This table holds the minimum optical phonon frequency, maximum zone-centre phonon frequency without LO shift and volume per atom of 12 crystals that contain nitrogen, calculated with PBEsol in VASP.

| crystal | structure | min. optical phonon at Γ (cm⁻¹) | max. phonon at Γ, no LO shift (cm⁻¹) | volume per atom (Å³) |
|---|---|---|---|---|
| PbSbNO2 | P4/mmm | -147 | 764 | 13.3 |
| Co3PbN | Pm-3m | 127 | 478 | 11.5 |
| AlB4P4N | R3m | 123 | 893 | 11.5 |
| CdSiN2 | R3m | 115 | 1064 | 12.1 |
| ScGa3N4 | Pm-3m | 136 | 568 | 10.0 |
| AlN | P4_2/mnm | 143 | 806 | 10.9 |
| MgGa2GeN4 | Pmm2 | 138 | 755 | 11.6 |
| Y3Sc2InN6 | P2/m | 91 | 617 | 13.0 |
| LiTi2N3 | Cmcm | -294 | 790 | 11.0 |
| ScBN2 | P3m1 | 162 | 1065 | 10.0 |
| YSc2In3N6 | C2/m | 124 | 553 | 12.5 |
| HfTiN2 | P4/mmm | 208 | 575 | 10.4 |

- On the whole, the minimum optical phonon frequency is lower where the volume per atom is larger.
- An exception is YSc2In3N6: its volume per atom is larger than that of LiTi2N3 (12.5 Å³ against 11.0 Å³), yet its minimum optical phonon frequency is higher (124 cm⁻¹ against -294 cm⁻¹).
- Of all entries, HfTiN2 comes out with the highest minimum optical phonon frequency (208 cm⁻¹). The lowest minimum optical phonon frequency is that of LiTi2N3, at -294 cm⁻¹.
- AlN and LiTi2N3 have nearly the same volume per atom (10.9 Å³ and 11.0 Å³) but clearly different minimum optical phonon frequencies: 143 cm⁻¹ and -294 cm⁻¹.

Where the table shows a phonon frequency below zero, the frequency is in fact imaginary, so the structure would not stay in this form.